### Computed substitution energy, change in volume per atom and distance to the site's neighbours in antimony-doped crystals

For 12 antimony-doped crystals I calculated the substitution energy, change in volume per atom and distance to the site's neighbours with PET-OMat-S, using UPET, and the following table sets out the results.

| crystal | crystal structure | defect | substitution energy (eV) | change in volume (%) | mean distance to neighbours (Å) |
|---|---|---|---|---|---|
| GaN | wurtzite | Sb-doped, cell of 36 atoms | 4.19 | 3.0 | 2.2056 |
| Pt2Ge | P-62m | Sb-doped, cell of 27 atoms | 0.71 | 2.2 | 2.7203 |
| SiGe | wurtzite | Sb-doped, cell of 36 atoms | 0.70 | 1.4 | 2.6010 |
| CdGeAs2 | I-42d | Sb-doped, cell of 40 atoms | 0.69 | 1.6 | 2.6675 |
| Zr5Ge3 | P6_3/mcm | Sb-doped, cell of 32 atoms | 0.39 | 1.1 | 3.0267 |
| SnP | rock salt | Sb-doped, cell of 32 atoms | 0.25 | 0.2 | 2.7919 |
| In2Pt | antifluorite | Sb-doped, cell of 24 atoms | 0.19 | 0.3 | 2.7650 |
| Ge7Sn | P3m1 | Sb-doped, cell of 32 atoms | 0.17 | 0.4 | 2.6790 |
| LiBi | P4/mmm | Sb-doped, cell of 32 atoms | -0.09 | -0.7 | 3.2015 |
| Se | P3_121 | Sb-doped, cell of 27 atoms | -0.10 | -3.6 | 2.6872 |
| Nb3Sn | Pm-3n | Sb-doped, cell of 32 atoms | -0.39 | -0.2 | 2.9689 |
| GaCu2Bi | P-6m2 | Sb-doped, cell of 32 atoms | -0.41 | -0.8 | 2.6391 |

If I compare two crystals from the table, the one with the higher substitution energy more often than not has the larger change in volume per atom. I would point to Sb-doped SnP and Sb-doped Ge7Sn as a case that goes against this. Although Sb-doped SnP has the higher substitution energy (0.25 eV, compared with 0.17 eV), its change in volume per atom (0.2 %) is smaller than that of Sb-doped Ge7Sn (0.4 %). I find the highest substitution energy for Sb-doped GaN, at 4.19 eV, and the lowest for Sb-doped GaCu2Bi, at -0.41 eV.